This table collects calculated values of electron affinity and minimum direct gap for 6 films that contain arsenic. The calculations used r2SCAN+D3(BJ) as implemented in the unnamed plane-wave code. A separate relaxation with PBEsol supplied the crystal structures.

```
crystal             crystal structure    film  electron affinity (eV)  minimum direct gap (eV)
AlIn2Sb2As(100)                  Imm2   6.6 Å                    4.58                     0.79
Ga2In3As2P3(11-20)                R3m   6.1 Å                    4.66                     0.89
AlGa2In3As3P3(010)                 Cm  18.3 Å                    3.99                     1.28
Ga3In2As5(11-20)                  R3m   8.2 Å                    3.87                     1.43
AlGaIn2As3P(010)                   Cm  10.3 Å                    4.17                     1.48
AlIn4As3P2(100)                 I-4m2   8.4 Å                    3.89                     1.52
```

At 4.66 eV, the electron affinity of Ga2In3As2P3(11-20) is the largest in the table. At the other end stands Ga3In2As5(11-20), with 3.87 eV. Crystals with a larger electron affinity tend to have a smaller minimum direct gap. The tendency does not hold for Ga2In3As2P3(11-20) and AlIn2Sb2As(100). Although the electron affinity is larger for Ga2In3As2P3(11-20), at 4.66 eV compared with 4.58 eV, its minimum direct gap of 0.89 eV is larger than the 0.79 eV of AlIn2Sb2As(100).